For 14 bismuth-doped crystals, the table gives the distance to the site's neighbours and change in volume per atom. These are calculated values, obtained with PBEsol in VASP.

```
crystal	crystal structure	defect	mean distance to neighbours (Å)	change in volume (%)
ZnHgTeSe	R3m	Bi-doped, cell of 28 atoms	2.7544	-0.3
ZnHg3Te4	P-43m	Bi-doped, cell of 32 atoms	2.7650	0.3
GeSn2Te2Se	P3m1	Bi-doped, cell of 24 atoms	3.1694	0.6
SiSn	R3m	Bi-doped, cell of 30 atoms	2.7809	1.5
TiTeO	P3m1	Bi-doped, cell of 27 atoms	2.5511	1.6
PtTe	R-3m	Bi-doped, cell of 28 atoms	2.9220	1.9
KAlGeO4	P31c	Bi-doped, cell of 42 atoms	2.0775	2.2
Si2GeSn3N8	Imm2	Bi-doped, cell of 28 atoms	2.2232	2.6
Zn6Be2TeSeS6	Pm	Bi-doped, cell of 32 atoms	2.5728	2.9
Zr2Hf2N3	R3m	Bi-doped, cell of 28 atoms	2.4871	3.0
SrSi2	P4_332	Bi-doped, cell of 24 atoms	2.7523	4.4
ZnBeO2	I-42d	Bi-doped, cell of 32 atoms	2.2201	5.1
MgCr2O4	I4_1/amd	Bi-doped, cell of 28 atoms	2.1798	5.6
Mg5ZnO6	Cmmm	Bi-doped, cell of 24 atoms	2.3318	10.3
```

In this table, Bi-doped GeSn2Te2Se has the largest distance to the site's neighbours, at 3.1694 Å, and Bi-doped KAlGeO4 the smallest, at 2.0775 Å. The distance to the site's neighbours and the change in volume per atom tend to move in opposite directions, so a larger distance to the site's neighbours usually comes with a smaller change in volume per atom.

One exception is Bi-doped SrSi2, with a distance to the site's neighbours of 2.7523 Å and a change in volume per atom of 4.4 %, compared with Bi-doped KAlGeO4, with a distance to the site's neighbours of 2.0775 Å and a change in volume per atom of 2.2 %. Its distance to the site's neighbours is larger, but its change in volume per atom is larger. Bi-doped PtTe and Bi-doped ZnHgTeSe also go against the tendency. The distance to the site's neighbours of Bi-doped PtTe is larger (2.9220 Å against 2.7544 Å), but its change in volume per atom (1.9 %) is larger than that of Bi-doped ZnHgTeSe (-0.3 %). With almost equal distance to the site's neighbours (2.7544 Å for Bi-doped ZnHgTeSe, 2.7523 Å for Bi-doped SrSi2), these two still differ clearly in change in volume per atom: -0.3 % against 4.4 %.